**Calculated band gaps of crystals of space group Cm**

Using mBJ calculations run in VASP 6.6.1, the band gaps were determined for 8 crystals of space group Cm. The results are shown below. The geometries were taken from an earlier relaxation with PBE. The mean atomic mass given in the table is not a calculated result but follows directly from the chemical formula.

```
crystal      band gap (eV)  mean atomic mass (u)
GaAl3N4              4.492                  25.8
InTlBi2F8            4.192                  74.1
ZrHfPb2O6            4.150                  78.0
ScAlN2               3.858                  25.0
GaIn3O6              3.101                  51.0
Mg5Cd3Se3S5          3.084                  53.5
ZnCdSn2O6            2.657                  51.1
Sc2Al3InN6           2.518                  30.8
```

No clear relation between the band gap and the mean atomic mass is apparent in this table. The band gap ranges from 2.518 eV for Sc2Al3InN6 to 4.492 eV for GaAl3N4. Calculations of this kind do not show whether all of these crystals can actually be made, and some of them exist only on paper.